**Calculated effective electron mass and volume per atom for crystals of space group R-3m**

I calculated the effective electron mass and volume per atom of 10 crystals of space group R-3m with PBEsol, using GPAW, and the values are collected in the table below.

| crystal | electron mass (mₑ) | volume per atom (Å³) |
|---|---|---|
| SrCdF4 | 0.527 | 14.409 |
| RbLuS2 | 0.479 | 25.295 |
| LiBiTe2 | 0.153 | 28.459 |
| KNa4AuSb2 | 0.511 | 28.730 |
| CsLuS2 | 0.422 | 26.787 |
| NaCrS2 | 0.809 | 17.373 |
| NaPt2S3 | 0.405 | 20.308 |
| ZrCdN2 | 0.864 | 12.568 |
| ScAgO2 | 0.588 | 13.534 |
| KLuS2 | 0.494 | 23.931 |

ZrCdN2 comes out on top in effective electron mass at 0.864 mₑ, while LiBiTe2 sits at the bottom with 0.153 mₑ. As far as I can see, effective electron mass tends to drop as volume per atom rises in this set. I'd point out KNa4AuSb2 and NaPt2S3 as a counterexample. KNa4AuSb2 has a volume per atom of 28.730 Å³ and NaPt2S3 one of 20.308 Å³, while their effective electron masses are 0.511 mₑ and 0.405 mₑ, so the effective electron mass of KNa4AuSb2 is larger.